Crystals that contain iron: Fermi velocity and maximum atomic spin moment

Table contents: Fermi velocity and maximum atomic spin moment of 9 crystals that contain iron, from r2SCAN calculations performed with VASP 6.6.1. All structures had been relaxed with PBEsol prior to these calculations. Mean atomic masses are derived from the formulae and do not result from the calculations.

| crystal | mean atomic mass (u) | mean Fermi velocity (×10⁵ m/s) | max. spin moment of an atom (μB) |
|---|---|---|---|
| CrAlFe2 (Heusler) | 47.67 | 1.54 | 1.53 |
| CrFeCoGe (F-43m) | 59.85 | 1.81 | 2.10 |
| Fe2CoNi (Heusler) | 57.33 | 2.57 | 3.03 |
| GaFe2Ru (Heusler) | 70.62 | 3.19 | 2.75 |
| MnFeCo2 (P4mm) | 57.16 | 3.30 | 2.97 |
| FeCoPt (P3m1) | 103.29 | 3.32 | 3.04 |
| FeNi3 (R-3m) | 57.98 | 3.51 | 2.80 |
| FeCo (Cmmm) | 57.39 | 5.62 | 2.77 |
| FeCoRuSi (F-43m) | 60.98 | 5.95 | 3.09 |

FeCoRuSi has the largest maximum atomic spin moment in the table (3.09 μB), and CrAlFe2 has the smallest maximum atomic spin moment (1.53 μB). The data show a general trend of Fermi velocity rising with maximum atomic spin moment. Fe2CoNi deviates from this trend: its maximum atomic spin moment (3.03 μB) exceeds that of FeCo (2.77 μB), yet its Fermi velocity (2.57 ×10⁵ m/s) is lower than that of FeCo (5.62 ×10⁵ m/s). For GaFe2Ru and FeCo, maximum atomic spin moment agrees closely (2.75 μB against 2.77 μB), but Fermi velocity does not (3.19 ×10⁵ m/s against 5.62 ×10⁵ m/s).